Below are 9 crystals that contain tantalum. Their mean nearest-neighbour distance, formation energy and density of states near the Fermi level were calculated using r2SCAN as implemented in VASP 6.6.1. Note on the columns: the mean atomic mass is taken from the formula, not calculated.

```
crystal	structure	mean atomic mass (u)	mean nearest-neighbour distance (Å)	formation energy (eV/atom)	DOS within 0.2 eV of the Fermi level (states/eV per atom)
TaNbVC3	P3m1	60	2.169	-0.640	0.398
Ta4SnPbC4	P3m1	110	2.174	0.077	0.184
Ti2TaAlRu4	P4/mmm	88	2.662	-0.831	0.152
Ti3TaW4	Cmmm	132	2.729	0.015	1.078
Ta3V3C2N	P3	82	2.065	-0.743	0.410
TaO2	rutile	71	2.001	-2.833	0.352
TaS	WC type	107	2.514	-0.788	0.576
TaAlW4Mo2	P4/mmm	142	2.743	0.055	0.722
TaNb2Al2W3	C2	122	2.604	-0.145	0.951
```

Crystals with a larger mean nearest-neighbour distance tend to have a higher mean atomic mass as well. Not every pair fits. Ti2TaAlRu4 has a mean nearest-neighbour distance of 2.662 Å and Ta4SnPbC4 one of 2.174 Å, yet the mean atomic mass of Ti2TaAlRu4 (88 u) is lower than that of Ta4SnPbC4 (110 u). TaAlW4Mo2 has the largest mean nearest-neighbour distance in the table (2.743 Å), and TaO2 the smallest mean nearest-neighbour distance (2.001 Å).